Crystals that contain iron, calculated elastic constant C13 and density

Listed here are 9 crystals that contain iron and their elastic constant C13 and density, each value calculated by SevenNet 0.13.0 with SevenNet-0.

```
crystal           C13 (GPa)  density (g/cm³)
Fe2NiPt (I4/mmm)      100.3             12.1
FeCo2Ni (P3m1)        100.8              9.3
FeCo4 (I4/mmm)        135.4              9.0
FeNi2 (I4/mmm)        108.5              8.9
MnFe3Co2 (P-3m1)      −25.6              8.7
Ti4CrFe2Pt (R3m)      173.8              8.3
Fe3Co2Ni (P-3m1)       50.5              8.2
ZnCrGaFe (P4mm)       106.4              7.8
ScFeBiSbO6 (R3)         9.5              6.4
```

The elastic constant C13 of Ti4CrFe2Pt, 173.8 GPa, is the highest in the table. That of MnFe3Co2, −25.6 GPa, is the lowest. Density and elastic constant C13 are not clearly related here. For Ti4CrFe2Pt and Fe3Co2Ni, density nearly matches (8.3 g/cm³ vs 8.2 g/cm³), but elastic constant C13 does not (173.8 GPa vs 50.5 GPa).